**Calculated outward shift of the neighbours, maximum shift of a host atom and defect formation energy for point defects in crystals that contain aluminium**

The data set contains 11 point defects in crystals that contain aluminium. For each, the outward shift of the neighbours, maximum shift of a host atom and defect formation energy were calculated with PBEsol, using the unnamed plane-wave code.

```
crystal	crystal structure	defect	mean outward shift of neighbours (Å)	max. shift of a host atom (Å)	defect formation energy (eV)
Al2In5P5N2	Imm2	P vacancy (site 5 of 5), cell of 27 atoms	-0.29	0.3	1.84
AlGa4As4P	Cm	Ga vacancy (site 1 of 4), cell of 29 atoms	-0.30	0.3	3.42
Al5GaAs3N3	P3m1	N vacancy (site 2 of 3), cell of 47 atoms	-0.10	0.6	2.96
Zr6Al2Fe	P-62m	Fe-on-Al antisite, cell of 27 atoms	-0.08	0.3	1.14
AlGa5As3P3	Pm	P vacancy (site 1 of 3), cell of 23 atoms	-0.13	0.6	3.01
TiTaAl3Ag3	Pmm2	Al-on-Ti antisite, cell of 32 atoms	-0.01	0.3	-0.19
AlGa2InSb4	Pmm2	In-on-Ga antisite (site 2 of 2), cell of 32 atoms	0.12	0.1	0.13
AlPO4	I-4	Al vacancy, −1% biaxial strain in the (001) plane, cell of 29 atoms	-0.06	0.4	13.62
Ca2Al7Cu	P4mm	Ca vacancy (next to 16 Al), cell of 39 atoms	-0.03	0.1	2.76
Al2Fe	Fddd	Fe vacancy, cell of 47 atoms	0.00	0.1	2.39
TiV3Al2C2	P3m1	Al-on-V antisite (site 1 of 3), cell of 32 atoms	0.05	0.0	1.69
```

As a tendency, the outward shift of the neighbours is smaller for crystals whose maximum shift of a host atom is larger. One case that departs from this is the N vacancy in Al5GaAs3N3, whose maximum shift of a host atom of 0.6 Å exceeds the 0.3 Å of the Ga vacancy in AlGa4As4P, while its outward shift of the neighbours of -0.10 Å is larger than the -0.30 Å of the Ga vacancy in AlGa4As4P. Separating the 4 crystals that contain phosphorus from the others gives mean values of the outward shift of the neighbours of -0.20 Å and -0.01 Å, respectively.

The energies listed refer to neutral defects, for which atoms are exchanged with the pure elements.